The band gaps were calculated for 14 crystals that contain hafnium. The method is r2SCAN+D3(BJ)-ATM. The program is the unnamed code. All structures had been relaxed with PBE first. That is a different method from the one used here. Mean atomic mass is fixed by the formula. It is not an output of the calculations.

<table>
<tr><th>crystal</th><th>structure</th><th>band gap (eV)</th><th>mean atomic mass (u)</th></tr>
<tr><td>Rb2HfI6</td><td>Fm-3m</td><td>2.5</td><td>123.4</td></tr>
<tr><td>Rb2HfI5Cl</td><td>I4mm</td><td>2.5</td><td>113.3</td></tr>
<tr><td>Hf3RuN2</td><td>Cc</td><td>0.0</td><td>110.8</td></tr>
<tr><td>Hf3MoN2</td><td>Cc</td><td>0.0</td><td>109.9</td></tr>
<tr><td>ZrHf3N2</td><td>Cc</td><td>0.0</td><td>109.1</td></tr>
<tr><td>HfSeS</td><td>R3m</td><td>0.6</td><td>96.5</td></tr>
<tr><td>Rb2HfI2Cl4</td><td>I4/mmm</td><td>3.5</td><td>82.8</td></tr>
<tr><td>ZrHf2N4</td><td>Pm</td><td>2.6</td><td>72.0</td></tr>
<tr><td>HfTiO4</td><td>P2/c</td><td>3.6</td><td>48.4</td></tr>
<tr><td>HfTiO4</td><td>C2/m</td><td>3.6</td><td>48.4</td></tr>
<tr><td>Zr3HfO8</td><td>P-4m2</td><td>4.7</td><td>48.3</td></tr>
<tr><td>Zr2HfTiO8</td><td>Pmm2</td><td>2.7</td><td>44.7</td></tr>
<tr><td>ZrHfTi2O8</td><td>P-4m2</td><td>2.7</td><td>41.1</td></tr>
<tr><td>HfTi3O8</td><td>P-4m2</td><td>2.8</td><td>37.5</td></tr>
</table>

The 4 crystals that contain nitrogen have a mean band gap of 0.7 eV. The others have a mean of 2.9 eV. Crystals with a larger band gap mostly have a lower mean atomic mass. Compare Rb2HfI6 and ZrHf3N2. Rb2HfI6 has a larger band gap, 2.5 eV against 0.0 eV. Yet its mean atomic mass is higher, 123.4 u against 109.1 u.